Calculations with PBEsol in Quantum ESPRESSO 7.5 provided the maximum shift of a host atom, outward shift of the neighbours and maximum gap near the Fermi level of the 10 indium vacancies listed here.

| crystal | crystal structure | defect | max. shift of a host atom (Å) | mean outward shift of neighbours (Å) | max. gap near the Fermi level (eV) |
|---|---|---|---|---|---|
| InTe | – | In vacancy, sheet, cell of 35 atoms | 1.343 | −0.8 | 0.9 |
| AlInP2 | P-4m2 | In vacancy, −1% biaxial strain in the (001) plane, cell of 31 atoms | 0.368 | −0.3 | 1.1 |
| InP | I-4m2 | In vacancy, +2% biaxial strain in the (001) plane, cell of 31 atoms | 0.300 | −0.3 | 0.4 |
| In3AsP2 | P3m1 | In vacancy (next to 1 As and 3 P), cell of 23 atoms | 0.505 | −0.3 | 0.3 |
| AlGaIn2O6 | R3 | In vacancy (site 2 of 2), cell of 39 atoms | 0.409 | 0.2 | 1.9 |
| AlIn3O6 | R3 | In vacancy (site 2 of 3), cell of 39 atoms | 0.356 | 0.2 | 1.5 |
| ScGaIn2O6 | R3 | In vacancy (site 2 of 2), cell of 39 atoms | 0.284 | 0.2 | 2.4 |
| ScInO3 | R-3 | In vacancy, cell of 39 atoms | 0.273 | 0.2 | 3.1 |
| In2O3 | Ia-3 | In vacancy (site 2 of 2), cell of 39 atoms | 0.215 | 0.2 | 1.2 |
| AlInO3 | P6_3/mmc | In vacancy, cell of 29 atoms | 0.231 | 0.2 | 2.4 |

As a tendency, the outward shift of the neighbours is smaller for the crystals with a larger maximum shift of a host atom. The In vacancy in AlGaIn2O6 and the In vacancy in InP run against this tendency. The maximum shift of a host atom is 0.409 Å for the In vacancy in AlGaIn2O6 and 0.300 Å for the In vacancy in InP, but the outward shift of the neighbours of the In vacancy in AlGaIn2O6, 0.2 Å, is larger than that of the In vacancy in InP, −0.3 Å. Among these crystals, the maximum shift of a host atom is largest for the In vacancy in InTe, at 1.343 Å, and smallest for the In vacancy in In2O3, at 0.215 Å.